**Calculated distance to the site's neighbours and gap between filled and empty levels for point defects in crystals that contain niobium**

Below are distance to the site's neighbours and gap between filled and empty levels of 14 point defects in crystals that contain niobium. We calculated them with the unnamed code at the r2SCAN level.

```json
[
  {"crystal": "K3NbO8", "crystal structure": "I-42m", "defect": "16.7% Ca", "mean distance to neighbours (Å)": 2.762, "gap between filled and empty levels (eV)": 0.00},
  {"crystal": "LiNbO2", "crystal structure": "P6_3/mmc", "defect": "25% Se", "mean distance to neighbours (Å)": 2.612, "gap between filled and empty levels (eV)": 0.98},
  {"crystal": "Nb2W2MoS10", "crystal structure": "–", "defect": "Se-doped, sheet, cell of 30 atoms", "mean distance to neighbours (Å)": 2.574, "gap between filled and empty levels (eV)": 0.00},
  {"crystal": "Mg3Nb6O11", "crystal structure": "P-3m1", "defect": "P-doped, cell of 40 atoms", "mean distance to neighbours (Å)": 2.422, "gap between filled and empty levels (eV)": 0.00},
  {"crystal": "HfNb3O6", "crystal structure": "R-3", "defect": "La-doped, cell of 40 atoms", "mean distance to neighbours (Å)": 2.341, "gap between filled and empty levels (eV)": 0.18},
  {"crystal": "ScNbO4", "crystal structure": "P2/c", "defect": "Y-doped, cell of 24 atoms", "mean distance to neighbours (Å)": 2.249, "gap between filled and empty levels (eV)": 4.01},
  {"crystal": "Ta2NbN3", "crystal structure": "R32", "defect": "V-doped, cell of 24 atoms", "mean distance to neighbours (Å)": 2.201, "gap between filled and empty levels (eV)": 0.00},
  {"crystal": "LiNbO3", "crystal structure": "R3c", "defect": "Ni-doped, cell of 40 atoms", "mean distance to neighbours (Å)": 2.084, "gap between filled and empty levels (eV)": 0.00},
  {"crystal": "NbGaO4", "crystal structure": "C2/m", "defect": "25% Zn", "mean distance to neighbours (Å)": 2.040, "gap between filled and empty levels (eV)": 0.29},
  {"crystal": "NbAlO4", "crystal structure": "Pbcn", "defect": "Zn-doped, cell of 48 atoms", "mean distance to neighbours (Å)": 2.025, "gap between filled and empty levels (eV)": 0.00},
  {"crystal": "Sr2NbAlO6", "crystal structure": "Fm-3m", "defect": "Zn-doped, cell of 40 atoms", "mean distance to neighbours (Å)": 1.986, "gap between filled and empty levels (eV)": 0.00},
  {"crystal": "KNbO3", "crystal structure": "R3m", "defect": "Ir-doped, cell of 45 atoms", "mean distance to neighbours (Å)": 1.969, "gap between filled and empty levels (eV)": 0.00},
  {"crystal": "Nb2O5", "crystal structure": "C2/c", "defect": "5% V", "mean distance to neighbours (Å)": 1.929, "gap between filled and empty levels (eV)": 2.57},
  {"crystal": "Ca2NbBiO6", "crystal structure": "Amm2", "defect": "W-doped, cell of 40 atoms", "mean distance to neighbours (Å)": 1.826, "gap between filled and empty levels (eV)": 1.12}
]
```

Knowing the gap between filled and empty levels tells little about the distance to the site's neighbours here. The largest distance to the site's neighbours in the table belongs to K3NbO8 with 16.7% Ca, at 2.762 Å. The smallest belongs to W-doped Ca2NbBiO6, at 1.826 Å.